Change in volume per atom, distance to the site's neighbours and density of states near the Fermi level for point defects in crystals that contain nitrogen

Calculated values of change in volume per atom, distance to the site's neighbours and density of states near the Fermi level for 7 point defects in crystals that contain nitrogen follow. Method: HSE06. Program: unnamed code.

```
crystal,crystal structure,defect,change in volume (%),mean distance to neighbours (Å),DOS within 0.4 eV of the Fermi level (states/eV per atom)
ZrHfN2,P-6m2,"Mo-doped, cell of 36 atoms",-1.1,2.240,0.212
ZrN,rock salt,3.7% Li,-0.5,2.302,0.231
MoN,P6_3/mmc,6.25% Zn,0.2,2.245,0.272
Hf2TiN3,P2_1/m,25% Zr,0.3,2.264,0.290
NbN,NiAs type,"Pt-doped, cell of 36 atoms",0.8,2.364,0.129
Al3AsN2,I-4m2,"20% Se, −0.75% biaxial strain in the (001) plane",1.0,2.393,0.090
TiN,rock salt,"Lu-doped, cell of 32 atoms",2.7,2.206,0.272
```

Knowing the distance to the site's neighbours says little here about the change in volume per atom. Lu-doped TiN has the largest change in volume per atom in the table (2.7 %), Mo-doped ZrHfN2 the smallest change in volume per atom (-1.1 %).